Crystals that contain mercury: computed mean nearest-neighbour distance and density

Below you will find mean nearest-neighbour distance and density of 16 crystals that contain mercury. The numbers come from AM05 calculations run in SIESTA. The mean atomic mass column is worked out from the formula and is not an output of the calculations. Keep in mind that these calculations cannot show whether all of these crystals can be made. Some of them exist only on paper.

```json
[
  {"crystal": "MgCd4HgS6", "structure": "Cm", "mean atomic mass (u)": 72.24, "mean nearest-neighbour distance (Å)": 2.518, "density (g/cm³)": 4.81},
  {"crystal": "MgCd4HgSeS5", "structure": "Cm", "mean atomic mass (u)": 76.15, "mean nearest-neighbour distance (Å)": 2.524, "density (g/cm³)": 4.95},
  {"crystal": "MgHgSe2", "structure": "R3m", "mean atomic mass (u)": 95.71, "mean nearest-neighbour distance (Å)": 2.619, "density (g/cm³)": 5.63},
  {"crystal": "ZnCd2HgSe2S2", "structure": "R3m", "mean atomic mass (u)": 89.11, "mean nearest-neighbour distance (Å)": 2.508, "density (g/cm³)": 5.71},
  {"crystal": "CdHgS2", "structure": "Cm", "mean atomic mass (u)": 94.28, "mean nearest-neighbour distance (Å)": 2.542, "density (g/cm³)": 6.14},
  {"crystal": "CdHgS2", "structure": "R3m", "mean atomic mass (u)": 94.28, "mean nearest-neighbour distance (Å)": 2.529, "density (g/cm³)": 6.27},
  {"crystal": "TiCu2HgTe4", "structure": "I-42m", "mean atomic mass (u)": 110.74, "mean nearest-neighbour distance (Å)": 2.624, "density (g/cm³)": 6.37},
  {"crystal": "Cu2HgSiTe4", "structure": "I-42m", "mean atomic mass (u)": 108.27, "mean nearest-neighbour distance (Å)": 2.606, "density (g/cm³)": 6.38},
  {"crystal": "Cu2HgPbTe4", "structure": "I-42m", "mean atomic mass (u)": 130.66, "mean nearest-neighbour distance (Å)": 2.664, "density (g/cm³)": 6.92},
  {"crystal": "ZnCdHg3Te4Se", "structure": "Cm", "mean atomic mass (u)": 136.89, "mean nearest-neighbour distance (Å)": 2.707, "density (g/cm³)": 6.96},
  {"crystal": "HgS", "structure": "P4_2/mnm", "mean atomic mass (u)": 116.33, "mean nearest-neighbour distance (Å)": 2.524, "density (g/cm³)": 7.09},
  {"crystal": "HgS", "structure": "wurtzite", "mean atomic mass (u)": 116.33, "mean nearest-neighbour distance (Å)": 2.562, "density (g/cm³)": 7.42},
  {"crystal": "Hg2TeS", "structure": "P3m1", "mean atomic mass (u)": 140.21, "mean nearest-neighbour distance (Å)": 2.669, "density (g/cm³)": 7.52},
  {"crystal": "AgHgS", "structure": "Cmcm", "mean atomic mass (u)": 113.51, "mean nearest-neighbour distance (Å)": 2.484, "density (g/cm³)": 7.64},
  {"crystal": "HgS", "structure": "rock salt", "mean atomic mass (u)": 116.33, "mean nearest-neighbour distance (Å)": 2.733, "density (g/cm³)": 9.46},
  {"crystal": "LaHg", "structure": "CsCl type", "mean atomic mass (u)": 169.75, "mean nearest-neighbour distance (Å)": 3.318, "density (g/cm³)": 10.02}
]
```

The largest mean nearest-neighbour distance in the table belongs to LaHg, at 3.318 Å, and the smallest to AgHgS, at 2.484 Å. Sorting by mean atomic mass mostly sorts by mean nearest-neighbour distance as well: crystals with a higher mean atomic mass generally show a larger mean nearest-neighbour distance. Compare HgS (P4_2/mnm) with MgHgSe2: HgS (P4_2/mnm) has the higher mean atomic mass, 116.33 u against 95.71 u, and still its mean nearest-neighbour distance is smaller, 2.524 Å against 2.619 Å. AgHgS and CdHgS2 (Cm) do not follow the trend either. The mean atomic mass of AgHgS is higher (113.51 u versus 94.28 u), while its mean nearest-neighbour distance is smaller (2.484 Å versus 2.542 Å for CdHgS2 (Cm)).